Listed are 10 crystals of space group P2 that contain oxygen with their volume per atom and lattice parameter b, as calculated with PBEsol in Quantum ESPRESSO.

| crystal | volume per atom (Å³) | b (Å) |
|---|---|---|
| Si3GeO8 | 8.04 | 5.11 |
| Si3SnO8 | 8.71 | 5.21 |
| ScCuW2O8 | 11.26 | 5.73 |
| ZnCdMo2O8 | 11.62 | 5.84 |
| Cd2WMoO8 | 12.42 | 5.88 |
| ZrHfTiGeO8 | 12.48 | 5.46 |
| CdHgW2O8 | 12.77 | 5.92 |
| LaYTaNbO8 | 12.80 | 5.55 |
| SiGeSnO6 | 17.25 | 5.99 |
| HfSiGeO6 | 18.05 | 6.10 |

The lattice parameter b broadly follows the volume per atom: crystals whose volume per atom is larger mostly have a larger lattice parameter b. LaYTaNbO8 departs from this: its volume per atom is larger than that of Cd2WMoO8 (12.80 Å³ against 12.42 Å³), yet its lattice parameter b is smaller (5.55 Å against 5.88 Å). Of the crystals listed, HfSiGeO6 has the largest lattice parameter b (6.10 Å) and Si3GeO8 the smallest lattice parameter b (5.11 Å). Crystals that contain cadmium, 3 in number, average a lattice parameter b of 5.88 Å, the others 5.59 Å.